### Comparing crystals that contain nitrogen by elastic constant C13 and bulk modulus

The table below lists the elastic constant C13 and bulk modulus of 14 crystals that contain nitrogen, all calculated with PBEsol in the unnamed code.

| crystal | structure | C13 (GPa) | bulk modulus (GPa) |
|---|---|---|---|
| Ta3WN4 | P-6m2 | 199.80 | 373.8 |
| TiMoN | R3m | 173.94 | 243.8 |
| HfNbCN | P3m1 | 144.07 | 290.4 |
| HfTiN2 | R3m | 141.54 | 205.6 |
| Sc2AlN3 | P4/mmm | 125.66 | 219.4 |
| Ti2GaN | R3m | 99.73 | 169.8 |
| YSc2Al2N5 | R-3m | 97.40 | 213.6 |
| CdWN2 | P6_3/mmc | 95.90 | 208.3 |
| Ga4InN5 | R-3m | 92.11 | 217.6 |
| GdYN2 | P-6m2 | 71.93 | 134.5 |
| Ga2InAsN2 | P3m1 | 69.30 | 108.9 |
| ZnAlSeN | R3m | 61.68 | 109.8 |
| MgZr2IN3 | P4/mmm | 30.33 | 112.8 |
| H4NF | P6_3mc | 27.32 | 33.1 |

One trend stands out: when the elastic constant C13 is higher, the bulk modulus is in most cases higher too. Looking closely, HfTiN2 and Ga4InN5 do not fit the pattern. The elastic constant C13 is 141.54 GPa for HfTiN2 and 92.11 GPa for Ga4InN5, while the bulk modulus is 205.6 GPa for HfTiN2 and 217.6 GPa for Ga4InN5, so the bulk modulus of HfTiN2 is lower. Another counterexample comes from Ti2GaN and CdWN2. If you look at the elastic constant C13, Ti2GaN has the higher value (99.73 GPa against 95.90 GPa). Now look at the bulk modulus. Here Ti2GaN has 169.8 GPa and CdWN2 has 208.3 GPa, so the bulk modulus of Ti2GaN is lower than that of CdWN2. The highest bulk modulus belongs to Ta3WN4, at 373.8 GPa. At the other end sits H4NF, whose bulk modulus of 33.1 GPa is the lowest in the table.